## Calculated elastic constant C13 and isotopically pure lattice thermal conductivity at 300 K for crystals of space group P3m1

The table below lists the elastic constant C13 and isotopically pure lattice thermal conductivity at 300 K of 7 crystals of space group P3m1. All values were calculated with PBEsol in the unnamed plane-wave code.

\begin{tabular}{lrr}
\hline
crystal & C13 (GPa) & lattice thermal conductivity at 300 K, single isotopes (W/(m K)) \\
\hline
ZnCdO2 & 99 & 5.7 \\
Ga6Sb2AsP3 & 33 & 16.7 \\
Cd3HgTe2Se2 & 32 & 1.6 \\
AlIn2Sb2As & 29 & 9.9 \\
AlGaBiAs & 29 & 4.7 \\
AlGaInSb3 & 27 & 12.6 \\
AlGa2InSb4 & 25 & 11.7 \\
\hline
\end{tabular}

The elastic constant C13 ranges from 25 GPa for AlGa2InSb4 up to 99 GPa for ZnCdO2. For this set of crystals, the elastic constant C13 does not follow the isotopically pure lattice thermal conductivity at 300 K in any obvious way. The 4 crystals that contain aluminium have a mean elastic constant C13 of 28 GPa, while the others have a mean elastic constant C13 of 55 GPa.